The table lists minimum direct gaps for 14 crystals of space group P3m1, calculated with HSE06@PBE in GPAW. The calculations use structures relaxed earlier with PBEsol. The column of mean atomic mass follows directly from each formula.

```
crystal     mean atomic mass (u)  minimum direct gap (eV)
Cd4TeSe3                     102                     0.83
Zn6TeS5                       57                     1.03
Ga2InAsP2                     65                     1.38
ZnCd7Se8                      93                     1.46
Zn2Cd4SeS5                    68                     1.60
MgCd5Se6                      88                     1.64
CdSnS2                        74                     1.77
CaZnCdO3                      44                     1.95
Al6AsP5                       33                     3.03
AlGa5N6                       38                     3.46
Al3Ga5N8                      34                     3.78
Si3GeC4                       26                     4.37
ZnBeS2                        35                     4.50
AlB2N3                        15                     5.64
```

In most cases, the higher the mean atomic mass, the smaller the minimum direct gap. One exception: MgCd5Se6, with mean atomic mass 88 u, has a minimum direct gap of 1.64 eV, while Zn6TeS5, with mean atomic mass 57 u, has 1.03 eV. So MgCd5Se6 has the higher mean atomic mass but its minimum direct gap is larger. The mean minimum direct gap is 4.29 eV among the 3 crystals that contain nitrogen and 2.14 eV among the others.